On the formation energy, lattice parameter a and longitudinal speed of sound of crystals of space group Im-3m that contain aluminium

The table below lists the formation energy, lattice parameter a and longitudinal speed of sound of 9 crystals of space group Im-3m that contain aluminium, which I calculated with MACE-MPA-0 in MACE 0.3.16. The column with the mean atomic mass needs no calculation, since the formula already fixes it.

| crystal | formation energy (eV/atom) | a (Å) | mean atomic mass (u) | longitudinal speed of sound (km/s) |
|---|---|---|---|---|
| Ti3NbAl12 | -0.364 | 7.932 | 35.02 | 7.325 |
| Ti12Al3InN4 | -1.000 | 8.295 | 41.31 | 7.269 |
| Al5Co3 | -0.347 | 5.832 | 38.96 | 6.896 |
| TiAl3Ru4 | -0.708 | 6.063 | 66.64 | 6.553 |
| TiNb3Al12 | -0.303 | 7.964 | 40.65 | 6.489 |
| Ti4Al6Co7 | -0.360 | 7.705 | 45.05 | 6.448 |
| Ti12AlIn3N4 | -0.939 | 8.378 | 50.09 | 6.393 |
| Ti3AlCo4 | -0.472 | 5.883 | 50.79 | 6.087 |
| Al12Ag3Au | -0.003 | 8.094 | 52.77 | 4.190 |

As a rough rule, the higher the mean atomic mass, the lower the longitudinal speed of sound, with some exceptions. Not every pair fits. For TiAl3Ru4 and Ti12AlIn3N4 the mean atomic mass is 66.64 u and 50.09 u, the longitudinal speed of sound 6.553 km/s and 6.393 km/s, so TiAl3Ru4 has the higher longitudinal speed of sound in spite of its higher mean atomic mass.